Listed below are the distance to the site's neighbours and density of states near the Fermi level of 7 point defects in crystals that contain selenium, as obtained from calculations at the PBEsol level with the unnamed plane-wave code.

```
crystal     crystal structure                             defect  mean distance to neighbours (Å)  DOS within 0.4 eV of the Fermi level (states/eV per atom)
TiSe                     Pnma                           6.25% Sn                             2.83                                                       0.63
PdSe2                    Pa-3                           6.25% Sb                             2.63                                                       0.55
Cu3SbSe4                I-42m         Hf-doped, cell of 32 atoms                             2.53                                                       0.42
Cu3AsSe4                I-42m          S-doped, cell of 32 atoms                             2.26                                                       0.40
TiPtTe2Se2                  –  Sb-doped, sheet, cell of 24 atoms                             2.84                                                       0.39
Ti2TaSe6                    –                     5.56% P, sheet                             2.38                                                       0.38
ZrTiSnSe6                   –                     16.7% I, sheet                             3.02                                                       0.28
```

The largest distance to the site's neighbours in the table belongs to ZrTiSnSe6 with 16.7% I, with 3.02 Å. At the other end of the range lies S-doped Cu3AsSe4, with 2.26 Å. The data do not indicate a systematic dependence of the distance to the site's neighbours on the density of states near the Fermi level. Averaged over the 4 crystals that contain titanium, the distance to the site's neighbours is 2.77 Å. The remaining crystals average 2.47 Å.